## Computed values of distance to the site's neighbours, density of states near the Fermi level and change in volume per atom for point defects in crystals that contain platinum

The table below lists the distance to the site's neighbours, density of states near the Fermi level and change in volume per atom of 8 point defects in crystals that contain platinum, as calculated with PBEsol in the unnamed plane-wave code.

\begin{tabular}{lrrrrr}
\hline
crystal & crystal structure & defect & mean distance to neighbours (Å) & DOS within 0.4 eV of the Fermi level (states/eV per atom) & change in volume (\%) \\
\hline
Ti2VPt & Heusler & Zn-doped, cell of 32 atoms & 2.650 & 1.00 & 0.26 \\
La8Pt5Ir & I-4 & 12.5\% Hf & 2.753 & 0.80 & -2.88 \\
Al2Cu3Pt5 & C2/m & 20\% Zn & 2.676 & 0.48 & -0.85 \\
AlCu3Pt4 & I4/mmm & Au-doped, cell of 32 atoms & 2.703 & 0.42 & 0.49 \\
PdPtSi2 & Pmc2\_1 & Ga-doped, cell of 32 atoms & 2.677 & 0.29 & 0.61 \\
PtSi & Pnma & 12.5\% Ag & 2.696 & 0.28 & 1.33 \\
NiPt3Si3Ge & Pm & In-doped, cell of 32 atoms & 2.716 & 0.27 & 1.76 \\
Ga3Pt2 & P-3m1 & 3.7\% Cd & 2.712 & 0.24 & 0.91 \\
\hline
\end{tabular}

The largest change in volume per atom in the table is found for In-doped NiPt3Si3Ge, at 1.76 %, and the smallest change in volume per atom for La8Pt5Ir with 12.5% Hf, at −2.88 %. If the crystals are compared pairwise, the one with the larger change in volume per atom mostly has the lower density of states near the Fermi level. An exception to this is found in Zn-doped Ti2VPt and La8Pt5Ir with 12.5% Hf. The change in volume per atom of Zn-doped Ti2VPt is larger (0.26 % against −2.88 %), yet its density of states near the Fermi level is higher, at 1.00 states/eV per atom compared with 0.80 states/eV per atom. The table may be divided into the 3 crystals that contain silicon and the others. The mean change in volume per atom is 1.23 % in the first group and −0.41 % in the second.